**Tin-doped crystals: substitution energy, distance to the site's neighbours and change in volume per atom**

Below are the substitution energy, distance to the site's neighbours and change in volume per atom of 11 tin-doped crystals, each calculated with SevenNet-0 using SevenNet.

```
crystal     crystal structure                                                              defect  substitution energy (eV)  mean distance to neighbours (Å)  change in volume (%)
Sc3Al2N5                 R-3m                                          Sn-doped, cell of 40 atoms                       2.9                            2.181                 1.525
AlGaCu2O4               P-3m1                                          Sn-doped, cell of 32 atoms                       1.8                            2.077                 2.838
YGaO3                    Pnma                                          Sn-doped, cell of 40 atoms                       1.7                            2.086                 2.245
TaAs                   I4_1md                                          Sn-doped, cell of 36 atoms                       1.6                            2.771                 0.947
Hf6Ni16Ge7              Fm-3m                                          Sn-doped, cell of 29 atoms                       0.6                            2.508                 2.039
Al2Cu            antifluorite                                          Sn-doped, cell of 24 atoms                       0.6                            2.576                 2.246
TiAl3              Cu3Au type                                          Sn-doped, cell of 32 atoms                       0.5                            2.889                 1.428
AlNi4As3                P-6m2                                          Sn-doped, cell of 32 atoms                       0.5                            2.548                 1.661
AlIn3B2Sb6               C222                                          Sn-doped, cell of 24 atoms                       0.3                            2.313                 0.121
CaPd2Ge2               I4/mmm                                          Sn-doped, cell of 25 atoms                       0.2                            2.711                 2.552
Li3Al2                   R-3m  Sn-doped, +1% biaxial strain in the (0001) plane, cell of 35 atoms                      −0.4                            3.008                 0.908
```

For distance to the site's neighbours, the range runs from 2.077 Å for Sn-doped AlGaCu2O4 up to 3.008 Å for Sn-doped Li3Al2. Where the distance to the site's neighbours is larger, the substitution energy is usually lower. Compare Sn-doped TaAs with Sn-doped AlIn3B2Sb6: Sn-doped TaAs has the larger distance to the site's neighbours (2.771 Å versus 2.313 Å), but a substitution energy (1.6 eV) that is higher than that of Sn-doped AlIn3B2Sb6 (0.3 eV). I treat the defects as neutral, with energies for exchange of atoms with the pure elements.